**Crystals that contain phosphorus: band gap, transverse speed of sound, Young's modulus and longitudinal speed of sound**

The table lists the band gap, transverse speed of sound, Young's modulus and longitudinal speed of sound of 10 crystals that contain phosphorus. All values were calculated with PBEsol in VASP 6.6.1.

| crystal | band gap (eV) | transverse speed of sound (km/s) | Young's modulus (GPa) | longitudinal speed of sound (km/s) |
|---|---|---|---|---|
| In6Sb2AsP3 (P3m1) | 0.0 | 2.13 | 62.44 | 4.03 |
| In6As5P (P3m1) | 0.0 | 2.19 | 68.23 | 4.11 |
| Sn3P4 (P-43m) | 0.6 | 2.50 | 71.76 | 4.18 |
| La4As3P (Pm-3m) | 0.0 | 2.67 | 107.56 | 4.66 |
| SrCaCd4P4 (C2/m) | 0.8 | 2.68 | 93.23 | 4.65 |
| Ba3SrLi4P4 (C2/m) | 0.9 | 2.93 | 77.92 | 4.81 |
| Ga2InAsP2 (Cm) | 0.8 | 2.95 | 105.35 | 5.18 |
| Ga3InP4 (P-4m2) | 1.3 | 3.26 | 116.15 | 5.69 |
| Al5As4P (Imm2) | 1.3 | 3.43 | 103.33 | 6.12 |
| Ca3PN (Pm-3m) | 0.7 | 4.59 | 132.62 | 7.29 |

The transverse speed of sound of La4As3P is 2.67 km/s, close to the 2.68 km/s of SrCaCd4P4. The band gap, however, is 0.0 eV for La4As3P and 0.8 eV for SrCaCd4P4. There is a broad trend in the table. A higher transverse speed of sound tends to go with a larger band gap, though not in every case. Not every crystal fits. Ca3PN has the higher transverse speed of sound (4.59 km/s, against 2.93 km/s for Ba3SrLi4P4) but the smaller band gap (0.7 eV, against 0.9 eV). Of the crystals listed, 5 contain arsenic. Their mean band gap is 0.4 eV, while the remaining crystals average 0.9 eV.

Such calculations leave open whether every one of these crystals can be made. Some of them exist only on paper.